### Exercise: change in volume per atom, substitution energy and maximum gap near the Fermi level across tin-doped crystals

In this exercise we work with 12 tin-doped crystals, whose change in volume per atom, substitution energy and maximum gap near the Fermi level were computed at the PBEsol level in VASP 6.6.1.

| crystal | crystal structure | defect | change in volume (%) | substitution energy (eV) | max. gap near the Fermi level (eV) |
|---|---|---|---|---|---|
| Al4GaInAs6 | C222 | Sn-doped, cell of 24 atoms | 2.27 | 2.036 | 0.472 |
| Al3In3AsP5 | P3m1 | Sn-doped, cell of 48 atoms | 0.25 | 0.889 | 0.595 |
| InAlN2 | P3m1 | Sn-doped, +1.6% biaxial strain in the (0001) plane, cell of 36 atoms | 1.28 | 3.128 | 0.682 |
| ScAuO2 | R-3m | Sn-doped, cell of 28 atoms | 2.21 | 6.423 | 0.899 |
| Hf4CoIr3Sb4 | P-43m | Sn-doped, cell of 24 atoms | 0.24 | 0.674 | 1.126 |
| MgZn5O6 | Cm | Sn-doped, cell of 36 atoms | 2.37 | 1.345 | 1.166 |
| AlGaIn2O6 | P-6m2 | Sn-doped, cell of 30 atoms | 1.20 | 0.961 | 1.542 |
| Ga2O3 | R-3c | Sn-doped, cell of 40 atoms | 3.17 | 2.428 | 2.239 |
| GaAlN2 | Pmc2_1 | Sn-doped, cell of 32 atoms | 2.92 | 3.286 | 2.428 |
| Ba2SiO4 | Pnma | Sn-doped, cell of 28 atoms | 5.15 | 5.691 | 3.413 |
| BN | zinc blende | Sn-doped, cell of 54 atoms | 5.26 | 12.716 | 4.005 |
| BPO4 | I-4 | Sn-doped, cell of 30 atoms | 5.63 | 6.141 | 4.390 |

If the rows are compared pairwise, the one with the larger change in volume per atom usually also has the larger maximum gap near the Fermi level. Sn-doped Al4GaInAs6 runs against this trend. Its change in volume per atom is larger than that of Sn-doped Hf4CoIr3Sb4 (2.27 % against 0.24 %), yet its maximum gap near the Fermi level is smaller (0.472 eV against 1.126 eV). At the top of the range stands Sn-doped BPO4, with a change in volume per atom of 5.63 %. At the bottom stands Sn-doped Hf4CoIr3Sb4, with 0.24 %. Among the crystals, 4 contain indium. Their mean change in volume per atom is 1.25 %, while that of the others is 3.37 %.